Change in volume per atom and maximum gap near the Fermi level of fluorine-doped crystals

This entry collects change in volume per atom and maximum gap near the Fermi level of 13 fluorine-doped crystals. We calculated everything with PBE, using Quantum ESPRESSO 7.5.

| crystal | crystal structure | defect | change in volume (%) | max. gap near the Fermi level (eV) |
|---|---|---|---|---|
| HfO2 | P2_1/c | F-doped, cell of 24 atoms | 0.50 | 4.1 |
| LuY2ScO6 | P3m1 | F-doped, cell of 30 atoms | 1.17 | 3.9 |
| La2O3 | P-3m1 | F-doped, +1% biaxial strain in the (0001) plane, cell of 30 atoms | 0.15 | 3.5 |
| PbTiO3 | P4mm | F-doped, cell of 30 atoms | −0.44 | 2.2 |
| BaTiO3 | Amm2 | F-doped, cell of 30 atoms | −1.74 | 2.1 |
| ScGa2InO6 | P-3m1 | F-doped, cell of 30 atoms | 2.07 | 1.9 |
| MgZnO2 | P-4m2 | F-doped, cell of 32 atoms | 2.05 | 1.8 |
| Mg3ZnO4 | P4/mmm | F-doped, +1.6% biaxial strain in the (001) plane, cell of 32 atoms | 1.90 | 1.7 |
| InHO2 | Pmn2_1 | F-doped, cell of 32 atoms | 2.95 | 1.6 |
| SrGePbO4 | P2_12_12_1 | F-doped, cell of 28 atoms | 1.57 | 1.4 |
| Zn4SO3 | P-43m | F-doped, cell of 32 atoms | 2.09 | 0.4 |
| LiCoO2 | R-3m | F-doped, cell of 28 atoms | 1.41 | 0.3 |
| SiSn3O8 | R-3 | F-doped, cell of 24 atoms | 7.05 | 0.3 |

Of all crystals in the table, F-doped SiSn3O8 has the largest change in volume per atom (7.05 %) and F-doped BaTiO3 the smallest change in volume per atom (−1.74 %). Roughly speaking, maximum gap near the Fermi level runs against change in volume per atom: a larger change in volume per atom mostly goes with a smaller maximum gap near the Fermi level. Compare F-doped ScGa2InO6 with F-doped LiCoO2: change in volume per atom is 2.07 % and 1.41 %, maximum gap near the Fermi level is 1.9 eV and 0.3 eV. So F-doped ScGa2InO6 has the larger change in volume per atom but the larger maximum gap near the Fermi level.